For 11 crystals of two elements, the Fermi velocity and density of states near the Fermi level were calculated with rev-vdW-DF2 using CP2K 2026.2. The results are given below. The crystal structures had been relaxed beforehand with PBE. No calculation is involved in the mean atomic mass, which is determined by the formula.

```
crystal  structure  mean Fermi velocity (×10⁵ m/s)  mean atomic mass (u)  DOS within 0.2 eV of the Fermi level (states/eV per atom)
Ru3Mo        P-6m2                            4.76                   100                                                      0.964
InPd     CsCl type                            9.30                   111                                                      0.402
InSb     CsCl type                           11.42                   118                                                      0.593
Pd2Pt       I4/mmm                            2.81                   136                                                      2.082
TiN      rock salt                            6.97                    31                                                      0.427
CuO       P4_2/mmc                            3.07                    40                                                      0.539
HfMo          Cmmm                            5.39                   137                                                      1.045
TiTa     CsCl type                            3.63                   114                                                      2.057
PdPt      I4_1/amd                            2.70                   151                                                      1.977
IrRu          Pmmn                            5.16                   147                                                      0.903
MoP        WC type                            6.08                    63                                                      0.399
```

Pd2Pt shows the highest density of states near the Fermi level, 2.082 states/eV per atom, while MoP shows the lowest density of states near the Fermi level, 0.399 states/eV per atom. Across the table, the Fermi velocity generally falls as the density of states near the Fermi level rises. The tendency does not hold for HfMo and CuO. Although HfMo has the higher density of states near the Fermi level, 1.045 states/eV per atom compared with 0.539 states/eV per atom, its Fermi velocity of 5.39 ×10⁵ m/s is higher than the 3.07 ×10⁵ m/s of CuO. Averaged over the 3 crystals that contain palladium, the density of states near the Fermi level is 1.487 states/eV per atom, against 0.866 states/eV per atom for the rest.